### Calculated band gaps, crystals of space group P-1 that contain oxygen

The band gaps given here for 9 crystals of space group P-1 that contain oxygen came from r2SCAN calculations run in GPAW. No calculation was needed for the mean atomic mass, which followed from the formula.

```
crystal	mean atomic mass (u)	band gap (eV)
Ba2Sr2ZrHf3O12	63	4.239
ZrHfSn2O8	53	3.349
TiSi2GeO8	25	2.214
MnCuO2	38	0.954
SiGeS4O12	23	4.587
Hf3SnO8	65	4.603
BaFe2P2O8	34	0.358
Al2SiO5	20	6.723
TaVO5	45	2.003
```

No clear connection between the band gap and the mean atomic mass appeared in these data. The band gap was largest for Al2SiO5 and smallest for BaFe2P2O8, with values of 6.723 eV and 0.358 eV.